For 13 crystals that contain strontium, the formation energy and band gap listed here were obtained from calculations with PBEsol, carried out in ABINIT. Unlike the other columns, the mean atomic mass requires no calculation, being fixed by the formula.

```
crystal        structure  formation energy (eV/atom)  mean atomic mass (u)  band gap (eV)
Sr2TiSnO6         P4/mmm                      -2.748                 43.78          1.949
SrZrO3              Cmcm                      -3.377                 45.37          3.548
BaSrZrTiO6        P4_2/m                      -3.295                 46.00          2.424
Sr2HfTiO6         P4/mbm                      -3.359                 49.76          2.032
Sr3HfTiSnO9         Amm2                      -2.983                 50.13          2.892
Sr2TiPbO6           P4mm                      -2.436                 52.63          0.763
SrWO4             I4_1/a                      -2.725                 55.91          4.474
Sr2ZrPbO6           P4mm                      -2.493                 56.97          0.924
SrHfTiPbO6           I-4                      -2.923                 61.72          2.566
SrPbO2             P-3m1                      -1.822                 81.70          0.893
SrInAs              P3m1                      -0.697                 92.45          0.393
SrScIr4            F-43m                      -0.418                150.24          0.000
SrPt2        cubic Laves                      -0.839                159.26          0.000
```

Of the crystals in the table, SrScIr4 has the highest formation energy, at -0.418 eV/atom, and SrZrO3 the lowest, at -3.377 eV/atom. A tendency is apparent: the formation energy is mostly higher in those crystals where the mean atomic mass is higher. Compare Sr2HfTiO6 and Sr2TiSnO6: the mean atomic mass is higher for Sr2HfTiO6 (49.76 u against 43.78 u), whereas the formation energy of Sr2HfTiO6 is lower (-3.359 eV/atom against -2.748 eV/atom). This does not follow the tendency. Taking separately the 10 crystals that contain oxygen, one obtains a mean formation energy of -2.816 eV/atom. The remaining crystals give -0.651 eV/atom. These calculations leave open whether every crystal listed can be synthesised. Several of them exist only on paper.